Crystals of space group R-3m and their formation energy and net spin moment per atom

We consider here 12 crystals of space group R-3m, whose formation energy and net spin moment per atom were computed with PBE+U in VASP and are listed in the table that follows.

| crystal | formation energy (eV/atom) | net moment per atom (μB) |
|---|---|---|
| Cr3FeAg4O8 | -1.44 | 0.2 |
| K2Fe3PdO6 | -1.44 | 0.3 |
| Na2NiSe2O6 | -1.55 | 0.0 |
| FeAg5F8 | -1.61 | 0.4 |
| Mn3CrAg2O8 | -1.62 | 0.9 |
| KNa6VO6 | -1.69 | 0.0 |
| Na2Cr3NiO8 | -1.91 | 0.6 |
| Li5Cr4CoO10 | -2.27 | 0.6 |
| Li4MgCr3O8 | -2.41 | 0.5 |
| Rb4Ni3HgF12 | -2.54 | 0.3 |
| Rb2MgNiF6 | -3.08 | 0.2 |
| Y4TiMn3O14 | -3.12 | 0.4 |

Although the formation energy of FeAg5F8, -1.61 eV/atom, is close to that of Mn3CrAg2O8, -1.62 eV/atom, their net spin moments per atom differ markedly, at 0.4 μB and 0.9 μB. The net spin moment per atom does not appear to follow the formation energy in any consistent way here. For the other crystals the mean formation energy is -2.24 eV/atom, while for the 3 that contain iron it is -1.50 eV/atom.